Below, 10 germanium vacancies in crystals that contain nitrogen are listed together with their defect formation energy, maximum gap near the Fermi level and maximum atomic spin moment. All values were obtained from calculations with PBEsol in VASP.

| crystal | crystal structure | defect | defect formation energy (eV) | max. gap near the Fermi level (eV) | max. spin moment of an atom (μB) |
|---|---|---|---|---|---|
| SiGe4SnN8 | R3m | Ge vacancy (4-fold site), cell of 27 atoms | 8.26 | 0.814 | 0.56 |
| Si2Ge3SnN8 | R3m | Ge vacancy, cell of 27 atoms | 7.40 | 0.968 | 0.47 |
| HfSi2Ge2SnN8 | P1 | Ge vacancy (site 1 of 2), cell of 27 atoms | 6.01 | 1.062 | 0.39 |
| MgGa2GeN4 | I-4 | Ge vacancy, cell of 39 atoms | 9.05 | 1.233 | 0.53 |
| SiGe5N8 | I-4 | Ge vacancy (site 2 of 2), cell of 27 atoms | 8.46 | 1.505 | 0.48 |
| Ge3N4 | P31c | Ge vacancy (site 1 of 2), cell of 27 atoms | 9.82 | 1.530 | 0.56 |
| Ge2N2O | Cmc2_1 | Ge vacancy, cell of 29 atoms | 10.26 | 1.870 | 0.65 |
| Ge2SiN4 | Cc | Ge vacancy (site 1 of 2), cell of 27 atoms | 8.52 | 1.921 | 0.49 |
| Si3Ge3N8 | P3 | Ge vacancy (site 1 of 2), cell of 27 atoms | 9.55 | 2.557 | 0.64 |
| Si2GeN4 | Cc | Ge vacancy, cell of 27 atoms | 8.62 | 2.793 | 0.48 |

In most cases, the maximum atomic spin moment is larger where the defect formation energy is higher. The tendency is not followed by the Ge vacancy in Si2GeN4 and the Ge vacancy in SiGe4SnN8. Although the defect formation energy of the Ge vacancy in Si2GeN4 is higher (8.62 eV against 8.26 eV), its maximum atomic spin moment is smaller than that of the Ge vacancy in SiGe4SnN8 (0.48 μB against 0.56 μB). The defect formation energy ranges from 6.01 eV for the Ge vacancy in HfSi2Ge2SnN8 to 10.26 eV for the Ge vacancy in Ge2N2O. Averaged over the 3 crystals that contain tin, the defect formation energy is 7.22 eV, compared with 9.18 eV for the rest of the table.